Calculations with MACE 0.3.16 at the MACE-MPA-0+D3(BJ) level supply the Poisson's ratio and longitudinal speed of sound of the 9 crystals of four elements assembled in the table.

```
crystal	Poisson's ratio	longitudinal speed of sound (km/s)
Ti4Co4Sb3As (P-43m)	0.31	6.348
Hf2SiSnO8 (I-4m2)	0.37	6.261
Y2TaNbO8 (C2)	0.30	6.138
Zn3Cd2Se2S3 (R3m)	0.35	4.309
Ba2SeSO6 (Pm)	0.29	4.257
Ge2SnS5O (P1)	0.29	3.715
Ga4Te2SeS (Pm)	0.25	3.485
CsRbNi2Cl6 (P-6m2)	0.28	3.232
CsRbSnBr6 (F-43m)	0.25	2.167
```

On the whole, the Poisson's ratio and the longitudinal speed of sound rise together: where the Poisson's ratio is higher, the longitudinal speed of sound is usually higher too. One departure from the trend concerns Hf2SiSnO8 and Ti4Co4Sb3As. Although the Poisson's ratio of Hf2SiSnO8 is higher, at 0.37 compared with 0.31, its longitudinal speed of sound is lower, 6.261 km/s against 6.348 km/s.